## Table of volume per atom and formation energy for crystals of space group P3m1

The table lists the volume per atom and formation energy of 18 crystals of space group P3m1, calculated with PBEsol in VASP.

\begin{tabular}{lrr}
\hline
crystal & volume per atom (Å³) & formation energy (eV/atom) \\
\hline
Si3Sn4C9 & 12.86 & 0.934 \\
Hf3Al2W3C4 & 13.43 & -0.378 \\
LuCuBrN & 17.70 & -1.050 \\
NbSiGe2Sn2C2 & 18.72 & 0.561 \\
BeGeAs2 & 19.66 & -0.092 \\
SiGe3O8 & 19.84 & -1.891 \\
Mg3Sn3SeS5 & 21.20 & -0.890 \\
HfSiGe2O8 & 21.89 & -2.348 \\
In3AsPN & 22.74 & 0.036 \\
In2BAs3 & 23.23 & 0.179 \\
TiTeSe & 23.30 & -0.938 \\
Zn2AsBr & 24.89 & -0.340 \\
MgCdHg8Se10 & 28.71 & -0.325 \\
Ga2InBi2P & 29.46 & 0.050 \\
NaPTeSe & 30.95 & -0.090 \\
CdHg2PbSe4 & 30.96 & -0.290 \\
SiPbSb2 & 31.92 & 0.323 \\
Ca2AsI & 33.34 & -1.437 \\
\hline
\end{tabular}

Ca2AsI has the largest volume per atom in the table, 33.34 Å³, and Si3Sn4C9 has the smallest volume per atom, 12.86 Å³. Knowing the formation energy of a crystal in this table tells little about its volume per atom.